**Crystals that contain oxygen and their degree of spin polarisation near the Fermi level and net spin moment per atom**

The table below lists the degree of spin polarisation near the Fermi level and net spin moment per atom of 12 crystals that contain oxygen, calculated with PBEsol in CP2K 2026.2. The crystal structures were relaxed beforehand with another method, r2SCAN.

| crystal | structure | degree of spin polarisation (%) | net moment per atom (μB) |
|---|---|---|---|
| Ca2VO4 | I4/mmm | 84.1 | 0.1 |
| In2CuGeO6 | P-6m2 | 44.8 | 0.1 |
| Sr2ZrRuO6 | I4/m | 97.8 | 0.2 |
| Sr2RuSnO6 | I4/m | 99.8 | 0.2 |
| Sr2NbFeO6 | P4/mmm | 38.8 | 0.4 |
| SrCrInO4 | I4mm | 90.2 | 0.4 |
| La2AlFeO6 | P4/mmm | 69.8 | 0.4 |
| SrNiO2 | Cmcm | 67.1 | 0.5 |
| BaYFe2O5 | P4/mmm | 68.2 | 0.9 |
| MnHO2 | Cmcm | 100.0 | 1.0 |
| VCrO3 | R3c | 99.8 | 1.0 |
| NaFeO2 | R-3m | 14.5 | 1.2 |

There is no clear tendency between degree of spin polarisation near the Fermi level and net spin moment per atom among these crystals. Take the 4 crystals that contain iron. Their mean degree of spin polarisation near the Fermi level is 47.8 %, against 85.5 % for the others.

The highest degree of spin polarisation near the Fermi level in the table belongs to MnHO2 (100.0 %), the lowest to NaFeO2 (14.5 %). For Sr2RuSnO6 the degree of spin polarisation near the Fermi level is 99.8 % and the net spin moment per atom 0.2 μB. For MnHO2 these are 100.0 % and 1.0 μB: nearly the same degree of spin polarisation near the Fermi level, clearly different net spin moment per atom.